# Films that contain lanthanum compared by ionisation energy and band gap

The table lists the ionisation energy and band gap of 10 films that contain lanthanum. All values were calculated with r2SCAN in the unnamed plane-wave code.

| crystal | crystal structure | film | ionisation energy (eV) | band gap (eV) |
|---|---|---|---|---|
| LaAgSO(100) | P4/nmm | 8.2 Å | 4.12 | 1.6 |
| KLaTiO4(100) | P4/nmm | 5.7 Å | 4.42 | 2.8 |
| LaBC(100) | I4mm | 9.9 Å | 2.39 | 0.7 |
| LaAs2(001) | P2_1/c | 10.2 Å | 3.65 | 0.5 |
| LaZnPO(101) | P4/nmm | 10.9 Å | 2.90 | 1.3 |
| La2MgHfO6(11-20) | R-3 | 11.4 Å | 6.05 | 4.3 |
| La2SeNF(110) | C2/m | 15.1 Å | 4.42 | 2.4 |
| LaH3(110) | Fm-3m | 5.8 Å | 2.71 | 1.3 |
| LaY3O6(11-20) | P3m1 | 5.6 Å | 4.14 | 3.0 |
| LaClO(100) | P4/nmm | 10.3 Å | 5.77 | 4.5 |

A higher ionisation energy usually goes with a larger band gap here. This is a tendency, not a strict rule. LaAs2(001) has a higher ionisation energy than LaH3(110), at 3.65 eV against 2.71 eV. Yet its band gap is smaller, at 0.5 eV against 1.3 eV.

Averaged over the 6 crystals that contain oxygen, the ionisation energy is 4.57 eV. Averaged over all others, it is 3.29 eV. The ionisation energy is highest for La2MgHfO6(11-20), with 6.05 eV. It is lowest for LaBC(100), with 2.39 eV.